Calculated mean nearest-neighbour distance, formation energy and density of states near the Fermi level of crystals of space group P-6m2 that contain gallium

The table lists mean nearest-neighbour distance, formation energy and density of states near the Fermi level for 9 crystals of space group P-6m2 that contain gallium, calculated with PBEsol in GPAW.

| crystal | mean nearest-neighbour distance (Å) | formation energy (eV/atom) | DOS within 0.2 eV of the Fermi level (states/eV per atom) |
|---|---|---|---|
| Ga4Ag | 2.8301 | -0.01 | 0.332 |
| LaGaNi4 | 2.5004 | -0.42 | 0.613 |
| Ga2Cu3Ag3 | 2.6746 | -0.02 | 0.301 |
| Ga5Cd | 2.9313 | 0.02 | 0.355 |
| SrAlGa | 2.8443 | -0.36 | 0.537 |
| Cr4AlGaC2 | 2.1176 | -0.21 | 0.806 |
| Ga5Hg | 2.9399 | 0.03 | 0.355 |
| Ti4AlGaC2 | 2.2793 | -0.79 | 0.337 |
| LaAlGa | 2.7890 | -0.58 | 0.636 |

Mean nearest-neighbour distance ranges from 2.1176 Å for Cr4AlGaC2 to 2.9399 Å for Ga5Hg. Crystals with a larger mean nearest-neighbour distance mostly have a higher formation energy as well. The trend fails for LaAlGa against Cr4AlGaC2. Mean nearest-neighbour distance: 2.7890 Å and 2.1176 Å. Formation energy: -0.58 eV/atom and -0.21 eV/atom. So LaAlGa has the larger mean nearest-neighbour distance, yet its formation energy is lower. For Ga4Ag and SrAlGa the mean nearest-neighbour distance is close, 2.8301 Å and 2.8443 Å, while the formation energy is clearly apart, -0.01 eV/atom and -0.36 eV/atom.